For 7 crystals of space group P-43m that contain phosphorus I calculated the bulk modulus, Young's modulus and formation energy with PET-MAD-S 1.6, using UPET. The results are in the table.

| crystal | bulk modulus (GPa) | Young's modulus (GPa) | formation energy (eV/atom) |
|---|---|---|---|
| GaB3P4 | 141 | 265.16 | −0.30 |
| Ga3BP4 | 95 | 160.88 | −0.38 |
| Y4P2S3 | 54 | 34.72 | −1.62 |
| B4PN3 | 271 | 588.59 | −0.61 |
| Li4Zn4SbP3 | 59 | 112.05 | −0.58 |
| Cu4SnP4 | 88 | 53.53 | 0.11 |
| In4PN3 | 112 | 114.54 | −0.06 |

Sorting by Young's modulus roughly sorts by bulk modulus too, since higher Young's moduli tend to come with higher bulk moduli. An exception is Ga3BP4: its Young's modulus is higher than that of In4PN3 (160.88 GPa against 114.54 GPa), yet its bulk modulus is lower (95 GPa against 112 GPa). Of all entries, B4PN3 comes out with the highest bulk modulus (271 GPa). The lowest bulk modulus is that of Y4P2S3, at 54 GPa. Mean bulk modulus: 169 GPa for the 3 crystals that contain boron, 78 GPa for the others.